For 13 crystals that contain scandium, we calculated the densities of states near the Fermi level with r2SCAN in VASP 6.6.1, and the results are listed in the table. Before these calculations, the structures had been relaxed with PBEsol, which is not the method used for the values here. Unlike the other columns, the mean atomic mass needs no calculation, since the formula alone fixes it.

| crystal | mean atomic mass (u) | DOS within 0.2 eV of the Fermi level (states/eV per atom) |
|---|---|---|
| ScPt3 (Cu3Au type) | 158 | 0.64 |
| Sc2AlSb3 (P-6m2) | 80 | 0.26 |
| ScInNi2 (Heusler) | 69 | 0.58 |
| Sc2TeSeO (R3m) | 62 | 0.12 |
| ScTaC2 (R-3m) | 62 | 0.12 |
| ScVAs2 (R-3m) | 61 | 0.82 |
| Sc2AlAs3 (P-6m2) | 57 | 0.16 |
| ScTiSb2O6 (Pmm2) | 43 | 0.22 |
| ScNbSi4 (F222) | 42 | 0.33 |
| ScInO3 (cubic perovskite) | 42 | 0.40 |
| Sc2PdSO3 (P-6m2) | 39 | 0.47 |
| CaScSi (P4/nmm) | 38 | 1.09 |
| Sc2AlP3 (P-6m2) | 35 | 0.16 |

In this table there is no clear relation between density of states near the Fermi level and mean atomic mass.